## Calculated distance to the site's neighbours and change in volume per atom of fluorine-doped crystals

For 6 fluorine-doped crystals, the table gives distance to the site's neighbours and change in volume per atom as calculated with PBEsol in VASP.

\begin{tabular}{lrrrr}
\hline
crystal & crystal structure & defect & mean distance to neighbours (Å) & change in volume (\%) \\
\hline
ZrTiPb2O6 & I4mm & F-doped, cell of 30 atoms & 2.22 & 0.9 \\
ZrHfN2 & P4/mmm & F-doped, cell of 32 atoms & 2.45 & 1.2 \\
PtIrO4 & Cmmm & F-doped, cell of 24 atoms & 2.07 & 1.3 \\
ZnCdO2 & P3m1 & F-doped, cell of 36 atoms & 2.31 & 1.7 \\
NbSi2BiO8 & I-4m2 & F-doped, cell of 36 atoms & 1.67 & 1.8 \\
Si2N2O & Cmc2\_1 & F-doped, cell of 30 atoms & 1.88 & 2.3 \\
\hline
\end{tabular}

In most cases, the change in volume per atom is smaller where the distance to the site's neighbours is larger. Compare F-doped ZrHfN2 with F-doped ZrTiPb2O6: F-doped ZrHfN2 has the larger distance to the site's neighbours, 2.45 Å against 2.22 Å, and still its change in volume per atom (1.2 %) is larger than that of F-doped ZrTiPb2O6 (0.9 %). At the top of the range, F-doped ZrHfN2 reaches a distance to the site's neighbours of 2.45 Å. At the bottom stands F-doped NbSi2BiO8 with 1.67 Å.